### Calculated values of effective electron mass and formation energy, crystals that contain indium

This table collects calculated effective electron mass and formation energy for 11 crystals that contain indium. The calculations used r2SCAN and were carried out in VASP.

```
crystal,structure,electron mass (mₑ),formation energy (eV/atom)
ScAl2InO6,R3,0.44,-3.0672
Al3InO4,Amm2,0.94,-2.3539
CsRbLiInCl6,R3m,0.82,-1.9332
Sc3Al2InN6,Pmm2,0.45,-1.4653
MgAlIn3CdS8,R3m,0.45,-0.9986
Y2AlIn3N6,Amm2,0.15,-0.7636
NaIn2AgSe4,I-4,0.15,-0.7594
In4Te5S,Cm,0.14,-0.4793
AlGa2In3As6,P1,0.04,-0.4401
Ga3In2P5,R3m,0.15,-0.4213
InP,wurtzite,0.08,-0.3660
```

- Ranked by formation energy, the crystals largely fall in the reverse order in effective electron mass, but the match is not exact.
- The tendency does not hold for CsRbLiInCl6 and ScAl2InO6. Although CsRbLiInCl6 has a higher formation energy (-1.9332 eV/atom against -3.0672 eV/atom), its effective electron mass is larger (0.82 mₑ against 0.44 mₑ).
- At -0.3660 eV/atom, the formation energy of InP is the highest in the set. The formation energy of ScAl2InO6, -3.0672 eV/atom, is the lowest.